### Calculated formation energy, volume per atom and net spin moment per atom for crystals that contain hafnium

The table lists the formation energy, volume per atom and net spin moment per atom of 11 crystals that contain hafnium, calculated with PBE in VASP.

| crystal | structure | formation energy (eV/atom) | volume per atom (Å³) | net moment per atom (μB) |
|---|---|---|---|---|
| Sr3HfMn2O9 | P4/mmm | -2.603 | 12.4 | 0.4 |
| Hf3Fe2Si3 | Cmcm | -0.768 | 15.3 | 0.0 |
| HfFeSi2 | Immm | -0.685 | 14.0 | 0.0 |
| HfVO4 | P-4m2 | -2.756 | 10.4 | 0.2 |
| HfCr3N4 | Pm-3m | -0.743 | 9.9 | 1.1 |
| Hf13Cr6Fe7 | R-3m | -0.091 | 16.1 | 0.3 |
| Zr3HfCo2 | Fd-3m | -0.227 | 18.5 | 0.0 |
| ZrHf2CrN4 | Pmm2 | -1.401 | 11.3 | 0.3 |
| HfV2Sb3 | Cmcm | -0.147 | 20.1 | 0.1 |
| HfCd8Co4 | I4/mmm | 0.216 | 18.0 | 0.4 |
| Hf2InFe2 | P4/mbm | -0.178 | 17.4 | 0.6 |

There is a positive tendency: where the volume per atom is larger, the formation energy is usually higher. The tendency does not hold for Sr3HfMn2O9 and HfCr3N4. Although Sr3HfMn2O9 has a larger volume per atom (12.4 Å³ against 9.9 Å³), its formation energy is lower (-2.603 eV/atom against -0.743 eV/atom). The 3 crystals that contain chromium have a mean volume per atom of 12.4 Å³, against 15.8 Å³ for the others.